Values of minimum optical phonon frequency, volume per atom and maximum zone-centre phonon frequency without LO shift for crystals that contain thorium

We calculated minimum optical phonon frequency, volume per atom and maximum zone-centre phonon frequency without LO shift for 15 crystals that contain thorium. The method was r2SCAN and the program was the unnamed code. The results are collected in the table below.

| crystal | min. optical phonon at Γ (cm⁻¹) | volume per atom (Å³) | max. phonon at Γ, no LO shift (cm⁻¹) |
|---|---|---|---|
| ThVB4 (Cmmm) | 135.13 | 10.95 | 897.12 |
| ThTiB4 (Cmmm) | 127.49 | 11.43 | 838.39 |
| ThRh2Si2 (I4/mmm) | 114.01 | 17.05 | 398.40 |
| ThNi2Si2 (I4/mmm) | 106.17 | 15.77 | 354.42 |
| ThO2 (I4_1/amd) | 96.63 | 19.79 | 499.89 |
| ThPd2Si2 (I4/mmm) | 87.66 | 17.84 | 410.84 |
| Th3Ge2 (P4/mbm) | 64.12 | 26.63 | 170.71 |
| Th2SbN2 (I4/mmm) | 62.13 | 22.81 | 553.65 |
| ThRh2 (P6_3/mmc) | 60.77 | 18.93 | 146.30 |
| ThO2 (Pnma) | 60.44 | 13.73 | 602.21 |
| ThOs2B2 (Fddd) | 58.00 | 15.16 | 804.26 |
| Th3Al2 (P4/mbm) | 46.51 | 27.56 | 313.17 |
| ThSe2 (Pnma) | 37.77 | 25.80 | 201.04 |
| ThPt2Si2 (I4/mmm) | 31.71 | 17.96 | 413.35 |
| ThLi2N2 (P-3) | 24.64 | 13.04 | 573.60 |

The maximum zone-centre phonon frequency without LO shift is highest for ThVB4 (897.12 cm⁻¹) and lowest for ThRh2 (146.30 cm⁻¹). For most crystals here, the maximum zone-centre phonon frequency without LO shift and the volume per atom change in opposite directions. A higher maximum zone-centre phonon frequency without LO shift usually comes with a smaller volume per atom. Th2SbN2 and ThNi2Si2 go against this tendency. Th2SbN2 has the higher maximum zone-centre phonon frequency without LO shift of the two (553.65 cm⁻¹ and 354.42 cm⁻¹), but its volume per atom of 22.81 Å³ is larger than that of ThNi2Si2, which is 15.77 Å³. The series ThNi2Si2 354.42 cm⁻¹, ThPd2Si2 410.84 cm⁻¹, ThPt2Si2 413.35 cm⁻¹ follows one element down its group. Step by step, the maximum zone-centre phonon frequency without LO shift rises.